## A table of distance to the site's neighbours and density of states near the Fermi level for point defects in crystals that contain tin

For this exercise we took 10 point defects in crystals that contain tin and calculated their distance to the site's neighbours and density of states near the Fermi level with PBEsol, using VASP. The results are in the table.

```
crystal,crystal structure,defect,mean distance to neighbours (Å),DOS within 0.4 eV of the Fermi level (states/eV per atom)
Cu2AuSn,Amm2,25% Li,2.80,0.269
Cu3Au3Sn5Bi,P3m1,16.7% Ag,2.85,0.367
SiSn,P3m1,5.56% Mg,2.66,0.240
Si4GeSn3,P-43m,"C-doped, cell of 32 atoms",2.00,0.084
Si4GeSn2C5,Pm,"Al-doped, cell of 24 atoms",2.12,0.082
SiGe2Sn,P3m1,"Ga-doped, cell of 36 atoms",2.49,0.108
SnO,–,"5.56% N, sheet",2.19,0.159
Cu2AgSn,Amm2,12.5% As,2.81,0.276
Cu3Sn,P6_3/mmc,16.7% Pb,2.79,0.262
Mg2ZnAuSn2,R3m,"Mn-doped, cell of 24 atoms",2.71,0.290
```

Next we compared the density of states near the Fermi level with the distance to the site's neighbours. Crystals with a higher density of states near the Fermi level mostly had a larger distance to the site's neighbours as well, though not in every case. The trend did not hold for every pair. Mn-doped Mg2ZnAuSn2 had the higher density of states near the Fermi level (0.290 states/eV per atom against 0.269 states/eV per atom), yet its distance to the site's neighbours (2.71 Å) was smaller than that of Cu2AuSn with 25% Li (2.80 Å). The mean density of states near the Fermi level was 0.091 states/eV per atom for the 3 crystals that contain germanium and 0.266 states/eV per atom for all the others.